The table lists the layer spacing, interlayer binding energy and mean nearest-neighbour distance of 6 sheets that contain molybdenum, all calculated with PBE+D3(BJ) in VASP.

| crystal | form | layer spacing (Å) | binding energy of the two layers (J/m²) | mean nearest-neighbour distance (Å) |
|---|---|---|---|---|
| MoTe2 | turned 180°, Te over Mo | 6.8553 | 0.588 | 2.7179 |
| MoS2 | parallel, S over S | 6.6711 | 0.332 | 2.4007 |
| MoTeSe | turned 180°, Se over Mo | 6.6139 | 0.573 | 2.5987 |
| MoSe2 | turned 180°, Se over Mo | 6.3826 | 0.534 | 2.5295 |
| MoTeS | parallel, Te over a hollow | 6.3716 | 0.589 | 2.5177 |
| MoSeS | turned 180°, S over Mo | 6.2211 | 0.523 | 2.4460 |

MoTeS has the highest interlayer binding energy in the table, 0.589 J/m², while MoS2 has the lowest, 0.332 J/m². As the interlayer binding energy goes up, the mean nearest-neighbour distance mostly goes up with it. Compare MoTeS and MoTeSe. The interlayer binding energy of MoTeS is higher (0.589 J/m² against 0.573 J/m²), but its mean nearest-neighbour distance is smaller (2.5177 Å against 2.5987 Å). For the 3 crystals that contain tellurium, the mean interlayer binding energy comes to 0.583 J/m². The others average 0.463 J/m².